The table below gives the minimum direct gap, effective hole mass and density of 7 crystals of four elements, calculated with PBE in Quantum ESPRESSO. Mean atomic masses are taken from the formulae and do not come from the calculations.

\begin{tabular}{lrrrr}
\hline
crystal & minimum direct gap (eV) & mean atomic mass (u) & hole mass (mₑ) & density (g/cm³) \\
\hline
Mg2TiGeO6 (R3) & 3.24 & 26.51 & 1.64 & 4.27 \\
La3Si2N3O4 (Immm) & 1.49 & 48.24 & 0.95 & 6.63 \\
Al2In2AsP3 (R3m) & 1.21 & 56.43 & 0.21 & 3.87 \\
Cs2YAgF6 (Fm-3m) & 3.58 & 57.66 & 2.52 & 4.63 \\
MgZn2TeS2 (Imm2) & 1.22 & 57.80 & 0.59 & 3.97 \\
MgZnCd2Te4 (I-4) & 1.09 & 103.11 & 0.22 & 5.03 \\
LaAgTeSe (P2\_1/c) & 0.67 & 113.34 & 0.28 & 6.92 \\
\hline
\end{tabular}

There is a general tendency for a larger effective hole mass to be accompanied by a larger minimum direct gap. One departure from the tendency involves LaAgTeSe and Al2In2AsP3. Although LaAgTeSe has the larger effective hole mass of the two, at 0.28 mₑ against 0.21 mₑ, its minimum direct gap of 0.67 eV is smaller than the 1.21 eV of Al2In2AsP3. The minimum direct gap ranges from 0.67 eV for LaAgTeSe to 3.58 eV for Cs2YAgF6. Calculations with PBE typically overestimate volumes by a small amount, leading to densities that are slightly too low.